A look at the minimum direct gaps of crystals of space group P4/nmm that contain oxygen

Using GPAW and PBE, I worked out the minimum direct gaps of 8 crystals of space group P4/nmm that contain oxygen. The results are gathered in the table. All structures were first relaxed with rev-vdW-DF2, and the calculations start from those. No calculation lies behind the mean atomic mass. The formula fixes it.

| crystal | mean atomic mass (u) | minimum direct gap (eV) |
|---|---|---|
| LiHO | 7.98 | 4.264 |
| MgGeO2 | 32.23 | 2.220 |
| GeSnO2 | 55.83 | 1.969 |
| MgSnO2 | 43.75 | 1.843 |
| CdPbO2 | 87.90 | 1.658 |
| MgSn2O3 | 51.62 | 1.613 |
| GePbO2 | 77.96 | 1.556 |
| ZnPtO2 | 73.11 | 0.779 |

The mean atomic mass and the minimum direct gap largely move against each other: the higher the one, the smaller the other, as a rule. The rule does not hold for CdPbO2 compared with ZnPtO2. Its mean atomic mass is higher (87.90 u versus 73.11 u), but its minimum direct gap is larger (1.658 eV versus 0.779 eV). Of all the crystals in the table, LiHO has the largest minimum direct gap, 4.264 eV. The smallest minimum direct gap, 0.779 eV, belongs to ZnPtO2.